Elastic constant C11 and estimated Vickers hardness of crystals of two elements

We calculated the elastic constant C11 and estimated Vickers hardness of 7 crystals of two elements with optB88-vdW, using VASP, and collect the values below.

| crystal | C11 (GPa) | estimated Vickers hardness (GPa) |
|---|---|---|
| InSb (zinc blende) | 54.08 | 3 |
| GaSb (zinc blende) | 71.74 | 4 |
| InP (zinc blende) | 85.98 | 5 |
| SiSn (wurtzite) | 109.67 | 5 |
| SiGe (wurtzite) | 157.63 | 8 |
| SiC (wurtzite) | 497.02 | 28 |
| BN (wurtzite) | 931.30 | 58 |

The table shows a tendency for the elastic constant C11 to rise along with the estimated Vickers hardness. BN reaches the highest estimated Vickers hardness in the table (58 GPa), while InSb has the lowest (3 GPa). Among the 3 crystals that have the zinc-blende structure, the estimated Vickers hardness averages 4 GPa. Outside this group the average is 25 GPa.